The table lists the volume per atom, density of states near the Fermi level and density of 10 crystals that contain hafnium, calculated with PBEsol in GPAW. The mean atomic mass is given by the composition alone and requires no calculation of the crystal.

| crystal | volume per atom (Å³) | DOS within 0.2 eV of the Fermi level (states/eV per atom) | density (g/cm³) | mean atomic mass (u) |
|---|---|---|---|---|
| HfTiSe4 (Cmmm) | 23.66 | 0.151 | 6.34 | 90 |
| HfTiSi2 (Pmc2_1) | 15.77 | 0.274 | 7.44 | 71 |
| HfTi2CN2 (P3m1) | 10.31 | 0.351 | 8.43 | 52 |
| HfCr3N4 (Pm-3m) | 9.60 | 0.482 | 8.44 | 49 |
| ZrHfAlCu (F-43m) | 17.70 | 1.624 | 8.45 | 90 |
| ZrHfAlNi (F-43m) | 16.90 | 1.677 | 8.73 | 89 |
| ZrHf2C3 (Immm) | 12.43 | 0.146 | 10.78 | 81 |
| HfCo3C (Pm-3m) | 10.95 | 0.869 | 11.14 | 73 |
| SrHf7 (Pmm2) | 23.13 | 0.863 | 12.00 | 167 |
| Hf3Zn2Au (P-3m1) | 18.05 | 0.951 | 13.23 | 144 |

HfTiSe4 shows the largest volume per atom in the table (23.66 Å³), while HfCr3N4 shows the smallest volume per atom (9.60 Å³). In most pairs of crystals, the one whose volume per atom is larger also has the higher mean atomic mass. HfTiSe4 has a larger volume per atom than Hf3Zn2Au (23.66 Å³ against 18.05 Å³), yet its mean atomic mass is lower, at 90 u against 144 u. The 3 crystals that contain carbon have a mean volume per atom of 11.23 Å³. For the others, the mean is 17.83 Å³.